**Crystals of space group P-43m that contain carbon and their calculated Young's modulus and Debye temperature**

For 9 crystals of space group P-43m that contain carbon, the Young's modulus and Debye temperature listed here were obtained from calculations with LDA, carried out in CP2K.

| crystal | Young's modulus (GPa) | elastic Debye temperature (K) |
|---|---|---|
| Si7C | 190 | 703.2 |
| SiC7 | 821 | 1773.1 |
| Si5C3 | 307 | 933.8 |
| Si3SnC4 | 390 | 872.6 |
| Sn5C3 | 134 | 343.6 |
| SnC7 | 587 | 1122.0 |
| Ge5C3 | 271 | 596.3 |
| Ge7C | 149 | 403.6 |
| Si3C5 | 543 | 1320.7 |

The values of Debye temperature lie between 343.6 K, found for Sn5C3, and 1773.1 K, found for SiC7. In general, a higher Debye temperature is accompanied by a higher Young's modulus, though the relation is not strict.

Compare Si7C and Ge5C3: the Debye temperature is higher for Si7C (703.2 K against 596.3 K), whereas the Young's modulus of Si7C is lower (190 GPa against 271 GPa). This does not follow the tendency. The mean Debye temperature is 1120.7 K for the 5 crystals that contain silicon, as against 616.4 K for the rest of the table.